## Calculated mean nearest-neighbour distance, band gap and formation energy for crystals of three elements

All 6 crystals of three elements in the table were calculated in VASP with PBEsol, and the mean nearest-neighbour distance, band gap and formation energy given are the resulting values. Band gaps calculated with PBEsol are usually smaller than measured ones.

```
crystal  structure  mean nearest-neighbour distance (Å)  band gap (eV)  formation energy (eV/atom)
Ga2NiAu       P3m1                                2.551          0.000                      -0.059
TaNbSe5       P2/m                                2.427          0.171                      -0.365
ZrV2C3        Immm                                2.105          0.000                      -0.517
ZrHfC2      P4/mmm                                2.319          0.000                      -0.980
ZrTeO5        Amm2                                1.920          0.258                      -1.892
AlBiO3        P4mm                                1.933          1.836                      -2.199
```

A higher formation energy tends to go with a smaller band gap, although not in every case. This does not hold for TaNbSe5 and ZrHfC2. The formation energy of TaNbSe5 is higher (-0.365 eV/atom against -0.980 eV/atom), but its band gap of 0.171 eV is larger than the 0.000 eV of ZrHfC2.